Calculated mean nearest-neighbour distance, formation energy and density of crystals that contain zinc

Table contents: mean nearest-neighbour distance, formation energy and density of 10 crystals that contain zinc, from PBEsol calculations performed with GPAW 26.7.0.

| crystal | structure | mean nearest-neighbour distance (Å) | formation energy (eV/atom) | density (g/cm³) |
|---|---|---|---|---|
| Hf4ZnAlGa5Ag | P-1 | 2.73 | -0.40 | 10.480 |
| Zn2CdHg3Te6 | Cm | 2.70 | -0.27 | 6.965 |
| SrZnGaPt | R3m | 2.69 | -0.61 | 7.796 |
| LiScZn4Ge4 | P4mm | 2.54 | -0.14 | 5.675 |
| ZnHg2SeS2 | I-4m2 | 2.47 | -0.40 | 6.937 |
| Zn2SiGeAs4 | Ama2 | 2.38 | -0.11 | 5.015 |
| Zn2SeS | Cm | 2.35 | -0.74 | 4.844 |
| ZnGa2S4 | I-42m | 2.31 | -0.75 | 3.860 |
| ZnCu2O4 | I4_1/a | 1.88 | -0.70 | 6.291 |
| HfZn4SiO8 | I-4 | 1.83 | -2.07 | 5.692 |

A higher density is mostly accompanied by a larger mean nearest-neighbour distance. Compared with Zn2SiGeAs4, ZnCu2O4 has a higher density (6.291 g/cm³ against 5.015 g/cm³), while its mean nearest-neighbour distance is smaller (1.88 Å against 2.38 Å). A further deviation occurs for HfZn4SiO8 and Zn2SeS. With density values of 5.692 g/cm³ and 4.844 g/cm³, HfZn4SiO8 has the higher density, yet its mean nearest-neighbour distance (1.83 Å) is smaller than that of Zn2SeS (2.35 Å). The highest density is found for Hf4ZnAlGa5Ag, the lowest density for ZnGa2S4. Whether each of these crystals can be made is not addressed by calculations of this kind, and some exist only in computation.